## Calculated band gap, mean nearest-neighbour distance and density of crystals of space group P-43m

The table lists the band gap, mean nearest-neighbour distance and density of 12 crystals of space group P-43m, calculated with PBEsol in the unnamed plane-wave code. The mean atomic mass is independent of the calculations, being determined by the formula.

| crystal | mean atomic mass (u) | band gap (eV) | mean nearest-neighbour distance (Å) | density (g/cm³) |
|---|---|---|---|---|
| Be4S3O | 18.53 | 2.32 | 1.87 | 2.6 |
| GaAl3N4 | 25.84 | 3.32 | 1.90 | 4.0 |
| ZnGa3N4 | 41.32 | 0.00 | 1.95 | 6.0 |
| Mn4Fe7RhSi4 | 51.62 | 0.00 | 2.38 | 7.9 |
| ZrTi3Ni4Ge4 | 63.34 | 0.67 | 2.43 | 7.0 |
| CuAg3Br4 | 88.35 | 0.47 | 2.51 | 5.4 |
| MgZn7Si4 | 49.53 | 0.00 | 2.52 | 4.9 |
| Zn4Te3Se | 90.41 | 1.03 | 2.53 | 5.7 |
| TaCu3Te4 | 110.25 | 1.05 | 2.58 | 7.3 |
| In4As3P | 89.38 | 0.00 | 2.59 | 5.4 |
| YSc3Pt4Bi4 | 153.33 | 0.00 | 2.80 | 11.1 |
| ZnPb3Te4 | 149.67 | 0.00 | 2.83 | 6.0 |

ZnPb3Te4 has the largest mean nearest-neighbour distance in the table, at 2.83 Å, and Be4S3O the smallest, at 1.87 Å. Crystals with a higher mean atomic mass tend to have a larger mean nearest-neighbour distance as well. Compared with MgZn7Si4, ZrTi3Ni4Ge4 has a higher mean atomic mass (63.34 u against 49.53 u) but a smaller mean nearest-neighbour distance (2.43 Å against 2.52 Å), contrary to the trend. Band gaps calculated with PBEsol are usually smaller than measured ones.